# Drude plasma energy, Debye temperature and basal-plane product of resistivity and mean free path of crystals of space group P3m1 that contain carbon

Here we collect 14 crystals of space group P3m1 that contain carbon together with their Drude plasma energy, Debye temperature and basal-plane product of resistivity and mean free path. Every value was calculated with PBEsol, using the unnamed plane-wave code.

| crystal | Drude plasma energy (eV) | elastic Debye temperature (K) | basal-plane product of resistivity and mean free path (×10⁻¹⁶ Ω m²) |
|---|---|---|---|
| V2WCN2 | 2.07 | 819.18 | 22.867 |
| AlWC2 | 3.48 | 414.18 | 16.783 |
| ZrMo2CN2 | 5.18 | 562.08 | 7.104 |
| Zr2HfC2N | 5.21 | 651.36 | 13.285 |
| Hf2NbCN2 | 6.66 | 575.14 | 8.050 |
| VMoC | 5.14 | 657.78 | 10.479 |
| RuMoSiC | 3.90 | 448.14 | 8.274 |
| TaNb2MoC2 | 3.96 | 495.45 | 16.012 |
| HfWMoC3 | 5.27 | 545.51 | 8.571 |
| TaSi2C3 | 2.76 | 576.60 | 22.972 |
| TaMoAsC | 3.00 | 490.88 | 27.622 |
| NbMo2CN2 | 3.99 | 754.57 | 12.181 |
| Ta3MoC2 | 4.18 | 456.33 | 17.564 |
| VMoSiC | 3.70 | 607.40 | 10.834 |

The Debye temperature is highest for V2WCN2, at 819.18 K, and lowest for AlWC2, at 414.18 K. For these crystals, the Debye temperature does not rise or fall in any regular way with the Drude plasma energy. Of the crystals in the table, 3 contain vanadium. Their mean Debye temperature is 694.79 K, while that of the others is 542.75 K. A similar Drude plasma energy does not guarantee a similar Debye temperature. TaNb2MoC2 has 3.96 eV and NbMo2CN2 has 3.99 eV, but their Debye temperatures are 495.45 K and 754.57 K. Some of these crystals exist only on paper, and calculations like these do not show which of them can be made.